### Crystals of three elements: calculated volume per atom and density of states near the Fermi level

The table lists the volume per atom and density of states near the Fermi level of 12 crystals of three elements. All values were calculated with HSEsol in the unnamed code.

```
crystal   structure  volume per atom (Å³)  DOS within 0.2 eV of the Fermi level (states/eV per atom)
Nb2AlN     P6_3/mmc                 13.53                                                       0.20
Mo6Si2Ge      P-62m                 14.35                                                       0.38
Fe2PtSn       F-43m                 14.76                                                       0.31
Ta6Si2Ge      P-62m                 16.14                                                       0.69
Hf2GaC     P6_3/mmc                 15.97                                                       0.21
Fe2PdPt5     I4/mmm                 14.31                                                       0.39
Sc2AlSi2       Immm                 17.09                                                       0.35
NiPdSi2        Pmm2                 12.43                                                       0.21
Zr2GaC     P6_3/mmc                 16.57                                                       0.23
Nb4CN2        I-4m2                 11.73                                                       0.36
CuPd2Sn      P4/mmm                 14.94                                                       0.31
Hf2AlSi2       Immm                 16.36                                                       0.34
```

The density of states near the Fermi level is highest for Ta6Si2Ge, with 0.69 states/eV per atom. It is lowest for Nb2AlN, with 0.20 states/eV per atom. In this table, the volume per atom and the density of states near the Fermi level show no clear relation.